For 17 crystals of space group P-6, the elastic constant C13, formation energy, density and volume per atom were calculated with MACE-MPA-0, using MACE 0.3.16, and the results are collected in the following table.

```
crystal      C13 (GPa)  formation energy (eV/atom)  density (g/cm³)  volume per atom (Å³)
CaHgSnSe3            5                       −0.61             4.77                 34.59
Ge3Sn3P2N6          43                        0.19             4.80                 17.78
LaCeBr6             24                       −2.12             4.95                 31.79
Ti3Ni3SiGe2        133                       −0.70             6.61                 13.77
Ni6SiGeSn          129                       −0.31             8.26                 12.77
Co3Pd3Si2Ge        147                       −0.44             8.91                 12.93
TaNi6SiGe          139                       −0.28             9.75                 11.99
Ti3Ir3Si2Ge        169                       −0.88            10.60                 14.78
Mn3Pt3SbP2          73                       −0.30            10.80                 15.96
TaCrN2             188                       −0.55            10.89                  9.95
Ta3Co3SiGe2        190                       −0.44            11.93                 13.81
Ta2VN3             150                       −0.92            12.01                 10.48
TaWMoN3            249                       −0.42            12.89                 10.79
ScIr6AsP3          206                       −0.51            13.69                 15.06
HfTa2N3            162                       −1.19            13.81                 11.67
LiMgPt4             95                       −0.53            14.78                 15.19
TaIr6SiGe          225                       −0.21            18.28                 14.48
```

In general, the elastic constant C13 increases with the density, although the correspondence is not strict. LiMgPt4 departs from this trend. Its density is higher than that of Ti3Ir3Si2Ge (14.78 g/cm³ against 10.60 g/cm³), yet its elastic constant C13 is lower (95 GPa against 169 GPa). Although the density of Mn3Pt3SbP2 (10.80 g/cm³) is close to that of TaCrN2 (10.89 g/cm³), their elastic constant C13 differs markedly: 73 GPa against 188 GPa. Of the crystals listed, TaWMoN3 has the highest elastic constant C13, at 249 GPa, and CaHgSnSe3 the lowest elastic constant C13, at 5 GPa.